The table below lists 10 point defects in crystals that contain tin with their change in volume per atom, density of states near the Fermi level and distance to the site's neighbours. All values were calculated with r2SCAN+D3(BJ) in VASP 6.6.1.

| crystal | crystal structure | defect | change in volume (%) | DOS within 0.4 eV of the Fermi level (states/eV per atom) | mean distance to neighbours (Å) |
|---|---|---|---|---|---|
| SnO | P4/nmm | In-doped, cell of 32 atoms | −1.605 | 0.08 | 2.32 |
| VSnSe2S2 | P-3m1 | Al-doped, cell of 24 atoms | −5.246 | 0.43 | 2.42 |
| HfTaSnSe6 | P3m1 | Al-doped, cell of 36 atoms | −1.849 | 0.30 | 2.56 |
| Si3Sn2Pb3 | P3m1 | 16.7% P | 0.696 | 0.20 | 2.63 |
| TaSnSeS3 | Pm | Sb-doped, cell of 24 atoms | 0.476 | 0.27 | 2.67 |
| CuAu2Sn3 | Cmc2_1 | 16.7% As | −1.925 | 0.35 | 2.76 |
| ZrSnTe4 | P-3m1 | Al-doped, cell of 24 atoms | −1.991 | 0.34 | 2.80 |
| TaSnSe2S2 | Pm | Sb-doped, cell of 24 atoms | 1.896 | 0.25 | 2.93 |
| Pt2SnSe6 | P-3m1 | 16.7% Sb | 3.706 | 0.23 | 3.02 |
| ZrSnSe2S2 | P2/m | Bi-doped, cell of 24 atoms | 0.862 | 0.17 | 3.07 |

- The highest density of states near the Fermi level in the table belongs to Al-doped VSnSe2S2, with 0.43 states/eV per atom, and the lowest to In-doped SnO, with 0.08 states/eV per atom.
- On the whole, a larger change in volume per atom tends to come with a lower density of states near the Fermi level.
- Sb-doped TaSnSe2S2 and In-doped SnO go against this tendency. With a change in volume per atom of 1.896 %, Sb-doped TaSnSe2S2 is above In-doped SnO (−1.605 %), while the density of states near the Fermi level of Sb-doped TaSnSe2S2, 0.25 states/eV per atom, is higher than that of In-doped SnO, 0.08 states/eV per atom.